Band gaps of crystals that contain silicon

This table gathers calculated values of band gaps for 9 crystals that contain silicon. The calculations used PBE0 and were run in PySCF. The crystal structures were relaxed beforehand with PBEsol. Unlike the other columns, the mean atomic mass follows from the composition.

```
crystal        band gap (eV)  mean atomic mass (u)
ZrSiO4 (Cmmm)            3.7                  30.6
TiSiO4 (Cmmm)            3.3                  23.3
Si5Ge3 (P3m1)            1.9                  44.8
SiGe (I-4m2)             1.8                  50.4
Si3Sn (P-4m2)            1.5                  50.7
Si3Sn (P-3m1)            1.2                  50.7
SiSn (Cm)                1.1                  73.4
Si5Sn3 (Amm2)            1.1                  62.1
SiSn (Pmma)              0.3                  73.4
```

The band gap ranges from 0.3 eV for SiSn (Pmma) to 3.7 eV for ZrSiO4. As a general tendency, the mean atomic mass is lower in crystals whose band gap is larger. An exception appears for ZrSiO4 and TiSiO4, where ZrSiO4 has the larger band gap (3.7 eV against 3.3 eV) but a higher mean atomic mass (30.6 u against 23.3 u).